The volume per atom, maximum zone-centre phonon frequency without LO shift and minimum optical phonon frequency of 13 crystals of two elements are shown below. They were computed with VASP 6.6.1 at the PBEsol level.

| crystal | structure | volume per atom (Å³) | max. phonon at Γ, no LO shift (cm⁻¹) | min. optical phonon at Γ (cm⁻¹) |
|---|---|---|---|---|
| InTe | NiAs type | 29.6 | 146.9 | 65.9 |
| Sc2O3 | P6/mmm | 14.6 | 715.4 | 143.8 |
| Cu2O | R-3m | 20.2 | 679.4 | 72.7 |
| SiO2 | P6_3/mmc | 17.1 | 1244.6 | -80.6 |
| AlSb | R-3m | 22.3 | 188.7 | 60.5 |
| TiCu | P4/mmm | 13.7 | 245.8 | 202.6 |
| SrGe4 | I4/mmm | 22.2 | 188.2 | 63.4 |
| TaNb3 | Pm-3n | 18.0 | 239.6 | 69.6 |
| Ru3W | Pmmm | 14.0 | 206.7 | 86.8 |
| LuCo2 | cubic Laves | 14.0 | 278.7 | 115.2 |
| Cu2S | R-3m | 19.5 | 397.5 | -45.5 |
| ZrS2 | P2_1/c | 19.9 | 395.2 | 77.7 |
| CuRu | P4/mmm | 12.6 | 257.6 | 164.1 |

- Among these crystals, the volume per atom is largest for InTe and smallest for CuRu. The values are 29.6 Å³ and 12.6 Å³.
- Crystals with a larger volume per atom mostly have a lower minimum optical phonon frequency.
- InTe goes against this tendency when set beside SiO2. Its volume per atom is larger (29.6 Å³ against 17.1 Å³). Its minimum optical phonon frequency is higher (65.9 cm⁻¹ against -80.6 cm⁻¹).

In the table, a negative phonon frequency stands for an imaginary frequency. An imaginary frequency means that the structure is not stable in this form.